In this example, UPET 0.3.1 and PET-OMAD-S were used to calculate the mean nearest-neighbour distance and density for 11 crystals that contain fluorine, and the results are collected in the table below. Only the mean atomic mass is not calculated here. It is simply derived from the formula of each crystal.

```
crystal            mean nearest-neighbour distance (Å)  density (g/cm³)  mean atomic mass (u)
PH4F (P6_3mc)                                   1.4807            0.966                   9.0
CaF2 (Pmc2_1)                                   2.2497            3.098                  26.0
Mg3CdF8 (Cmmm)                                  2.0162            3.878                  28.1
Na3LiF4 (Pm-3m)                                 2.2666            2.708                  19.0
Rb4Cl3F (Pm-3m)                                 3.1941            2.976                  58.4
Cs2RbInF6 (Fm-3m)                               2.3926            4.583                  58.0
BaF2 (P-62m)                                    2.6471            5.569                  58.4
AgF (rock salt)                                 2.4411            7.242                  63.4
PbF2 (P4_12_12)                                 2.3416            7.581                  81.7
LaF3 (Pnma)                                     2.4445            5.381                  49.0
SbF3 (Pnma)                                     2.0148            4.740                  44.7
```

One trend stands out: when the mean nearest-neighbour distance is larger, the mean atomic mass is in most cases higher too. Exceptions do occur, such as Na3LiF4 compared with SbF3. With 2.2666 Å against 2.0148 Å, Na3LiF4 has the larger mean nearest-neighbour distance, but its mean atomic mass (19.0 u) is lower than that of SbF3 (44.7 u).